**Mean nearest-neighbour distance and band gap in a set of crystals of space group P6_3mc**

Below are the mean nearest-neighbour distance and band gap of 9 crystals of space group P6_3mc. They were calculated with r2SCAN. The program was VASP 6.6.1.

| crystal | mean nearest-neighbour distance (Å) | band gap (eV) |
|---|---|---|
| SiGeO4 | 1.6223 | 5.07 |
| SnSiO4 | 1.6581 | 3.75 |
| SrSnO3 | 2.1576 | 3.01 |
| GeSiC2 | 1.9053 | 2.67 |
| ZnO | 1.9754 | 1.17 |
| Cd4HgSe5 | 2.6613 | 0.53 |
| In4PN3 | 2.2228 | 0.00 |
| HfTaAlC | 2.3717 | 0.00 |
| NbC | 2.0829 | 0.00 |

3 crystals in the table contain silicon. Their mean band gap is 3.83 eV. The mean for the other crystals is 0.78 eV. Where the band gap is larger, the mean nearest-neighbour distance is usually smaller. SrSnO3 and ZnO form an exception. SrSnO3 has the larger band gap of the two, with 3.01 eV against 1.17 eV. Its mean nearest-neighbour distance, however, is larger, with 2.1576 Å against 1.9754 Å. Another counterexample involves Cd4HgSe5 and In4PN3. Of the two, Cd4HgSe5 has the larger band gap: 0.53 eV, while In4PN3 has 0.00 eV. Still, Cd4HgSe5 has a mean nearest-neighbour distance of 2.6613 Å, which is larger than the 2.2228 Å of In4PN3.